## Computed distance to the site's neighbours and change in volume per atom for point defects in crystals that contain zinc

The table below lists the distance to the site's neighbours and change in volume per atom of 8 point defects in crystals that contain zinc, as calculated with PBEsol in the unnamed plane-wave code.

| crystal | crystal structure | defect | mean distance to neighbours (Å) | change in volume (%) |
|---|---|---|---|---|
| Mg3ZnO4 | Cmmm | Al-doped, cell of 48 atoms | 1.982 | 0.987 |
| Mg2Zn3S5 | R3m | N-doped, cell of 30 atoms | 1.987 | -3.468 |
| MgZn4Te2Se3 | Cm | 11.1% As | 2.391 | -0.239 |
| Zn3P2 | P4_2/nmc | As-doped, cell of 40 atoms | 2.410 | 0.659 |
| ZnSnAs2 | I-42d | S-doped, cell of 32 atoms | 2.534 | 0.135 |
| ZnCdSn2As4 | I-4 | In-doped, cell of 40 atoms | 2.644 | 1.756 |
| Zn2Al7 | P-31m | Cd-doped, cell of 27 atoms | 2.874 | 1.819 |
| Sr2ZnCu2S2O2 | I4/mmm | 25% Cl | 2.909 | 4.677 |

The change in volume per atom ranges from -3.468 % for N-doped Mg2Zn3S5 to 4.677 % for Sr2ZnCu2S2O2 with 25% Cl. On the whole, change in volume per atom and distance to the site's neighbours move in the same direction across the table, although individual crystals depart from this. The comparison of Al-doped Mg3ZnO4 with MgZn4Te2Se3 with 11.1% As runs against this tendency. Although the change in volume per atom of Al-doped Mg3ZnO4 is larger, at 0.987 % compared with -0.239 %, its distance to the site's neighbours of 1.982 Å is smaller than the 2.391 Å of MgZn4Te2Se3 with 11.1% As.